# The densities of states near the Fermi level of crystals that contain titanium

Calculations with LDA in VASP provide the densities of states near the Fermi level of 9 crystals that contain titanium, which are set out in the table below. The geometries were not relaxed anew here, but taken from an earlier relaxation with r2SCAN. Whereas the other quantities were calculated, the mean atomic mass is obtained directly from the formula of each crystal.

```
crystal               DOS within 0.2 eV of the Fermi level (states/eV per atom)  mean atomic mass (u)
Ti3CN2 (I4/mmm)                                                           0.357                 30.60
Ti3C2 (P6_3/mmc)                                                          0.378                 33.52
LaTi2BiO6 (R32)                                                           0.417                 53.96
Sr2Ti2P2OF2 (I4/mmm)                                                      0.446                 42.99
TiNbN2 (I4_1/amd)                                                         0.458                 42.20
TiNb2N3 (I4/mmm)                                                          0.493                 45.95
TiCu (P4/nmm)                                                             0.626                 55.71
TiAu7Pt (Imm2)                                                            0.670                180.19
Ti2NbMoN2 (Imm2)                                                          0.876                 52.10
```

Of all the crystals listed, Ti2NbMoN2 shows the highest density of states near the Fermi level (0.876 states/eV per atom), while the lowest density of states near the Fermi level belongs to Ti3CN2 (0.357 states/eV per atom). As a rough tendency, rather than a strict rule, the mean atomic mass is higher for those crystals whose density of states near the Fermi level is higher. TiNbN2 runs against this tendency: its density of states near the Fermi level of 0.458 states/eV per atom is higher than that of LaTi2BiO6 (0.417 states/eV per atom), yet its mean atomic mass, 42.20 u, is lower than the 53.96 u found for LaTi2BiO6. The comparison of Ti2NbMoN2 with TiCu gives a further exception. Here the higher density of states near the Fermi level belongs to Ti2NbMoN2 (0.876 states/eV per atom, against 0.626 states/eV per atom for TiCu), while the mean atomic mass of Ti2NbMoN2, at 52.10 u, is lower than the 55.71 u found for TiCu.